The table lists 10 crystals that contain yttrium. For each, it gives the volume per atom and band gap. All values were calculated with revPBE in Quantum ESPRESSO 7.5.

```
crystal,structure,volume per atom (Å³),band gap (eV)
YAlO3,R-3c,10.550,5.105
LaYAl2O6,R32,10.996,4.629
LaYGa2O6,P4/mmm,11.853,3.047
YAl2N3,P3m1,13.200,2.145
LuYO3,P3m1,13.380,4.363
YInO3,P3m1,13.547,1.807
LaYO3,P3m1,15.497,4.090
YPtBi,half-Heusler,25.937,0.000
YMg,CsCl type,28.212,0.000
YBi,rock salt,32.319,0.000
```

The volume per atom tends to go against the band gap. Crystals whose band gap is larger mostly have a volume per atom that is smaller. An exception is LuYO3 compared with LaYGa2O6. Its band gap is larger: 4.363 eV versus 3.047 eV. Its volume per atom is larger: 13.380 Å³ versus 11.853 Å³. Split the table into two groups. The 6 crystals that contain oxygen have a mean band gap of 3.840 eV. The rest average 0.536 eV. revPBE tends to overestimate volumes slightly. This makes its densities slightly too low.